# Computed formation energy and effective electron mass of selected crystals that contain indium

Here we collect calculated formation energy and effective electron mass for 12 crystals that contain indium. The calculations used LDA and were run in SIESTA 5.4.2.

\begin{tabular}{lrrr}
\hline
crystal & structure & formation energy (eV/atom) & electron mass (mₑ) \\
\hline
ScInSi2O7 & C2 & -3.055 & 0.54 \\
Sc2GaInS6 & R3 & -1.402 & 0.48 \\
Al4In4Se5S3 & Pm & -0.677 & 0.45 \\
LiInO2 & P4/nmm & -1.917 & 0.42 \\
AlGa6InO12 & P1 & -2.256 & 0.25 \\
InBN2 & R3m & -0.368 & 0.21 \\
LiInSe2 & Pna2\_1 & -0.873 & 0.21 \\
GaInS2 & P3m1 & -0.687 & 0.14 \\
AlIn3Se4 & Cm & -0.565 & 0.09 \\
Ga2In3AsP4 & R3m & -0.249 & 0.06 \\
AlGaInAs3 & P3m1 & -0.329 & 0.03 \\
In3AsP2 & Imm2 & -0.204 & 0.03 \\
\hline
\end{tabular}

The 3 crystals that contain arsenic have a mean effective electron mass of 0.04 mₑ, compared with 0.31 mₑ for the others. The effective electron mass and the formation energy tend to move in opposite directions here: a larger effective electron mass usually comes with a lower formation energy. Sc2GaInS6 and AlGa6InO12 go against this trend. Sc2GaInS6 has the larger effective electron mass of the two (0.48 mₑ against 0.25 mₑ), yet its formation energy (-1.402 eV/atom) is higher than that of AlGa6InO12 (-2.256 eV/atom).